The band gaps of crystals that contain bismuth

Listed here are 13 crystals that contain bismuth together with their band gaps, which were obtained from r2SCAN calculations in GPAW 26.7.0. Before these calculations, each structure was relaxed with PBE. A note on the mass column. No calculation is needed for it. It comes from the chemical formula alone.

```
crystal,structure,mean atomic mass (u),band gap (eV)
Ba2InBi,Amm2,149.62,0.00
InBBiAs,R3m,102.38,0.00
GaInBiAs,Pmm2,117.11,0.00
ZnNiBi2,P-3m1,135.51,0.00
Rb3Bi,P6_3/mmc,116.35,0.16
TlBiSeS,C2/m,131.10,0.63
CsRbPdBiAs,Amm2,121.74,0.79
NaBiSe2,R-3m,97.48,1.42
GaInBi2O6,R3,69.85,2.05
LuScBi2O6,P3m1,73.39,2.08
InBiO3,R32,74.36,2.09
LuAlBi2O6,R3,71.59,3.26
ScAlInBiO6,R3,49.17,3.37
```

The band gap and the mean atomic mass tend to move in opposite directions in this table. A crystal with a larger band gap will most often have a lower mean atomic mass. A few may break the pattern. Not every pair follows the trend. For TlBiSeS the band gap is 0.63 eV and the mean atomic mass is 131.10 u. For InBBiAs they are 0.00 eV and 102.38 u. So TlBiSeS has the larger band gap, but its mean atomic mass is higher.